The table below gives the change in volume per atom and density of states near the Fermi level of 7 point defects in crystals that contain selenium, calculated with PBEsol in the unnamed plane-wave code.

```
crystal    crystal structure                      defect  change in volume (%)  DOS within 0.4 eV of the Fermi level (states/eV per atom)
CaPd5Se               P4/mmm  Zn-doped, cell of 28 atoms                 -2.08                                                      0.356
Y4TeSe2                 R-3m                       25% P                 -0.41                                                      0.623
In2Ni3Se2               R-3m  Al-doped, cell of 28 atoms                  1.96                                                      0.464
MoSeO                  P2_13                      25% In                  7.69                                                      0.640
TiSnSe                  P3m1                    11.1% In                 -0.14                                                      0.622
Ti5Se4                  I4/m  Cl-doped, cell of 27 atoms                 -0.88                                                      0.704
CdSe               rock salt  Br-doped, cell of 32 atoms                  0.95                                                      0.081
```

There is no clear connection between the change in volume per atom and the density of states near the Fermi level of these crystals. The change in volume per atom ranges from -2.08 % for Zn-doped CaPd5Se to 7.69 % for MoSeO with 25% In.